Computed band gaps of crystals that contain zinc

For 6 crystals that contain zinc we computed the band gaps at the revPBE0 level in VASP 6.6.1. The results are given in the following table. The geometries come from an earlier relaxation with r2SCAN. We list the mean atomic mass for reference. It is taken from the formula rather than computed.

```json
[
  {"crystal": "ZrZnCu2Se4", "structure": "Aem2", "mean atomic mass (u)": 74.95, "band gap (eV)": 1.2},
  {"crystal": "ZrZnCu2Se4", "structure": "I-42m", "mean atomic mass (u)": 74.95, "band gap (eV)": 2.5},
  {"crystal": "ZnCdSn2As4", "structure": "I-4", "mean atomic mass (u)": 89.36, "band gap (eV)": 1.0},
  {"crystal": "ZnCdSnPbAs4", "structure": "I-4", "mean atomic mass (u)": 100.42, "band gap (eV)": 0.5},
  {"crystal": "ZnCdTeSe", "structure": "Pmm2", "mean atomic mass (u)": 96.09, "band gap (eV)": 2.2},
  {"crystal": "ZnCu2GeS4", "structure": "I-42m", "mean atomic mass (u)": 49.17, "band gap (eV)": 2.4}
]
```

On the whole, the mean atomic mass goes down as the band gap goes up: where the band gap is larger, the mean atomic mass is mostly lower. The trend does not hold for ZrZnCu2Se4 (I-42m) and ZnCu2GeS4. The band gap is 2.5 eV for ZrZnCu2Se4 (I-42m) and 2.4 eV for ZnCu2GeS4, while the mean atomic mass is 74.95 u for ZrZnCu2Se4 (I-42m), which is higher than the 49.17 u of ZnCu2GeS4. For the band gap, the range runs from 0.5 eV for ZnCdSnPbAs4 up to 2.5 eV for ZrZnCu2Se4 (I-42m). If we take only the 3 crystals that contain cadmium, the mean band gap is 1.2 eV. For the rest it is 2.0 eV.